Calculated minimum direct gaps of crystals that contain hafnium

The table lists minimum direct gaps for 9 crystals that contain hafnium, calculated with RPBE in Quantum ESPRESSO 7.5. Structures: relaxed with r2SCAN prior to the calculations reported here. The mean atomic mass is not a calculated result. It follows from the chemical formula.

```
crystal             mean atomic mass (u)  minimum direct gap (eV)
ZrHfPb2O6 (P4mm)                   78.01                      2.6
Hf2SnPbO6 (Amm2)                   77.89                      2.6
Hf3TiO8 (I-42m)                    59.28                      3.6
KLaHfTiO6 (F-43m)                  50.04                      2.5
NaLaHfTiO6 (F-43m)                 48.43                      2.5
LiLaHfTiO6 (F-43m)                 46.82                      2.6
ZrHfTi2O8 (C222)                   41.12                      2.3
HfSi2SnO8 (P2)                     40.11                      3.8
HfTiSi2O8 (P2)                     34.21                      2.8
```

A relation between minimum direct gap and mean atomic mass cannot be made out from these values. ZrHfTi2O8 has the smallest minimum direct gap in the table, at 2.3 eV. The largest minimum direct gap, 3.8 eV, is found for HfSi2SnO8.